### Calculated maximum atomic spin moment and gap between filled and empty levels of point defects in crystals that contain oxygen

Listed below are 9 point defects in crystals that contain oxygen with their maximum atomic spin moment and gap between filled and empty levels. The values were calculated in the unnamed plane-wave code at the r2SCAN+D3(BJ)-ATM level. The crystal structures had been relaxed with PBEsol before these calculations.

| crystal | crystal structure | defect | max. spin moment of an atom (μB) | gap between filled and empty levels (eV) |
|---|---|---|---|---|
| V2CuO6 | P-1 | O vacancy (site 3 of 3), cell of 35 atoms | 0.47 | 0.000 |
| CaSO4 | Pmn2_1 | Ca vacancy, cell of 23 atoms | 0.28 | 0.000 |
| Li4Cd2SiGeO8 | Pm | Cd vacancy (site 1 of 2), cell of 31 atoms | 0.36 | 0.036 |
| AlGa3O6 | Cm | Ga vacancy (site 3 of 3), cell of 29 atoms | 0.74 | 0.284 |
| Ti2SnO6 | C2 | Li interstitial, cell of 37 atoms | 0.10 | 0.647 |
| Ba3HfTi2O9 | Cmm2 | P-doped, cell of 30 atoms | 0.41 | 0.654 |
| La2O3 | C2/m | 16.7% Ba, −4.5% biaxial strain in the (11-20) plane | 0.58 | 0.678 |
| SbO2 | C2/c | Ge-doped, cell of 36 atoms | 0.14 | 1.304 |
| Gd2O3 | P-3m1 | Y-doped, cell of 30 atoms | 6.83 | 4.170 |

Within this table, no clear connection was found between the maximum atomic spin moment of a crystal and its gap between filled and empty levels.